## Films that contain cobalt: calculated mean nearest-neighbour distance and density of states near the Fermi level

The table below lists the mean nearest-neighbour distance and density of states near the Fermi level of 12 films that contain cobalt, calculated with PBE in CP2K.

| crystal | crystal structure | film | mean nearest-neighbour distance (Å) | DOS within 0.2 eV of the Fermi level (states/eV per atom) |
|---|---|---|---|---|
| TiAlCoRh(110) | P4mm | 4.2 Å | 2.448 | 0.78 |
| Al4CoRu(11-20) | R-3m | 8.1 Å | 2.430 | 0.62 |
| CoPdAs(100) | Pnma | 13.0 Å | 2.395 | 0.67 |
| CoPtSiGe(001) | P2_1 | 11.0 Å | 2.380 | 0.47 |
| CoPdSi2(100) | P2_1 | 9.2 Å | 2.378 | 0.46 |
| CoNi2IrSi2Ge2(001) | – | 9 Å, Ir at the surface | 2.347 | 0.34 |
| VCoSi(010) | Pnma | 7.0 Å | 2.302 | 1.29 |
| CoSi2(110) | fluorite | 5.7 Å | 2.301 | 0.50 |
| CoNiSi2(100) | P2_1 | 4.4 Å | 2.292 | 0.62 |
| CoMo2S4(100) | C2/m | 11.3 Å | 2.282 | 0.61 |
| CoWP(010) | Pnma | 5.6 Å | 2.280 | 0.93 |
| CoSbS(100) | Pmn2_1 | 5.5 Å | 2.239 | 0.96 |

At the two ends of the density of states near the Fermi level range stand VCoSi(010), at the top with 1.29 states/eV per atom, and CoNi2IrSi2Ge2(001), at the bottom with 0.34 states/eV per atom. Across the table, the mean nearest-neighbour distance does not follow the density of states near the Fermi level in any obvious way.